The table below lists the band gaps of 8 crystals of space group Cmcm, calculated with r2SCAN+rVV10 in VASP. The crystal structures used in these calculations had previously been relaxed with PBEsol. The mean atomic mass listed in the table is not a result of the calculations but follows directly from the chemical formula.

| crystal | mean atomic mass (u) | band gap (eV) |
|---|---|---|
| NiHO2 | 23 | 0.00 |
| CaLi2Nb2O7 | 29 | 2.41 |
| SrO2 | 40 | 2.90 |
| PbH4 | 42 | 0.00 |
| AlMoB | 45 | 0.00 |
| LiTaO3 | 47 | 4.19 |
| TaCuO3 | 58 | 1.41 |
| Hf2NbN3 | 82 | 0.00 |

The 5 crystals that contain oxygen have a mean band gap of 2.18 eV, against 0.00 eV for the remaining crystals. For the crystals considered here, the band gap and the mean atomic mass vary largely independently of each other.